This table holds minimum optical phonon frequency and mean nearest-neighbour distance of 14 crystals that contain oxygen. Each value is a PBEsol result from Quantum ESPRESSO 7.5.

| crystal | structure | min. optical phonon at Γ (cm⁻¹) | mean nearest-neighbour distance (Å) |
|---|---|---|---|
| LiBe2BO3F2 | R32 | -242.4 | 1.5701 |
| WMoO6 | Cmm2 | -39.2 | 1.7802 |
| LiCuO2 | C2/m | 155.5 | 1.8982 |
| ScInCu2O4 | C2/m | 64.4 | 1.8984 |
| LiTiO3 | P4mm | 166.0 | 1.9126 |
| NaLiNb2O6 | R3 | 124.7 | 1.9635 |
| ScTaO4 | P-4m2 | -125.6 | 2.0124 |
| SrTi2PbO6 | Amm2 | 28.8 | 2.0245 |
| NaNbO3 | Pnma | -157.8 | 2.0640 |
| Na2LiSbO4 | P-6m2 | 101.4 | 2.0688 |
| Sr2ScNbO6 | Pmm2 | -104.0 | 2.0942 |
| Zr2CO | R-3m | 183.0 | 2.2841 |
| BiOF | R-3m | 64.4 | 2.3367 |
| ScBiTeO2 | I4mm | 57.2 | 2.3930 |

Here the minimum optical phonon frequency varies without a clear connection to the mean nearest-neighbour distance. Zr2CO has the highest minimum optical phonon frequency in the table, 183.0 cm⁻¹. LiBe2BO3F2 has the lowest, -242.4 cm⁻¹.

Imaginary frequencies appear in the table as negative values. Where one occurs, the structure is not stable as given. Whether every one of these crystals can be made is not shown by such calculations. Some are known only on paper.